Crystals that contain scandium: band gap, mean nearest-neighbour distance and effective electron mass

The rows hold 11 crystals that contain scandium. Their band gap, mean nearest-neighbour distance and effective electron mass are calculated values, obtained with r2SCAN in VASP. The mean atomic masses need no calculation. The formulas fix them.

| crystal | structure | mean atomic mass (u) | band gap (eV) | mean nearest-neighbour distance (Å) | electron mass (mₑ) |
|---|---|---|---|---|---|
| BaSc2B2O7 | R32 | 30.1 | 4.639 | 1.62 | 0.638 |
| ScGaBN3 | P-3m1 | 27.9 | 0.899 | 1.83 | 0.915 |
| ScGaCu2O4 | Imm2 | 38.2 | 1.722 | 1.89 | 0.601 |
| ScGaO3 | Cm | 32.5 | 3.415 | 1.95 | 0.468 |
| Sc4InBN6 | P3m1 | 32.5 | 1.098 | 1.98 | 0.320 |
| Sc3ZnGaCdO8 | R3m | 36.5 | 3.221 | 2.04 | 0.335 |
| ScInN2 | P-4m2 | 46.9 | 1.621 | 2.12 | 0.277 |
| ScIn3N4 | Pc | 55.7 | 1.185 | 2.13 | 0.179 |
| Sc4AlIn2N7 | I4mm | 38.2 | 0.519 | 2.17 | 0.292 |
| Sc6GaInN8 | C2 | 35.4 | 1.261 | 2.22 | 0.449 |
| YSc3In2N6 | Amm2 | 44.8 | 1.217 | 2.25 | 0.419 |

- At the top for mean nearest-neighbour distance stands YSc3In2N6, with 2.25 Å. At the bottom stands BaSc2B2O7, with 1.62 Å.
- Crystals with a higher mean atomic mass tend to have a larger mean nearest-neighbour distance.
- ScInN2 breaks the tendency. With 46.9 u, its mean atomic mass is higher than the 35.4 u of Sc6GaInN8. Its mean nearest-neighbour distance of 2.12 Å is smaller than the 2.22 Å of Sc6GaInN8.
- ScGaCu2O4 and Sc4InBN6 are another exception. ScGaCu2O4 has the higher mean atomic mass, 38.2 u against 32.5 u. Yet its mean nearest-neighbour distance is smaller, 1.89 Å against 1.98 Å.